Calculations with PBEsol in VASP 6.6.1 provide the elastic constant C12 and c-axis Drude plasma energy of the 16 crystals of space group P-3m1 shown in the table below.

\begin{tabular}{lrr}
\hline
crystal & C12 (GPa) & c-axis Drude plasma energy (eV) \\
\hline
TiAl & 75.6 & 2.597 \\
HfTi2C3 & 132.6 & 3.747 \\
Hf2TiC2N & 132.3 & 3.950 \\
TaNbN2 & 281.9 & 4.208 \\
CrMoC2 & 204.3 & 4.233 \\
HfTaC2 & 132.3 & 4.908 \\
PdPtTe4 & 52.4 & 4.931 \\
In3Rh2 & 101.9 & 5.022 \\
Zr2TaC2N & 138.6 & 5.098 \\
AgPdSn2 & 92.6 & 5.879 \\
Al2Cu & 56.2 & 5.960 \\
Ni2Pd & 155.6 & 6.093 \\
RhRu & 195.0 & 6.516 \\
CuAuGe2 & 100.9 & 6.625 \\
Hf2TiN3 & 146.6 & 7.245 \\
CdAg2Au & 108.8 & 7.961 \\
\hline
\end{tabular}

The c-axis Drude plasma energy ranges from 2.597 eV for TiAl to 7.961 eV for CdAg2Au. No clear relation between the elastic constant C12 and the c-axis Drude plasma energy is evident in this table. The mean c-axis Drude plasma energy is 4.387 eV among the 5 crystals that contain carbon and 5.731 eV among those that do not.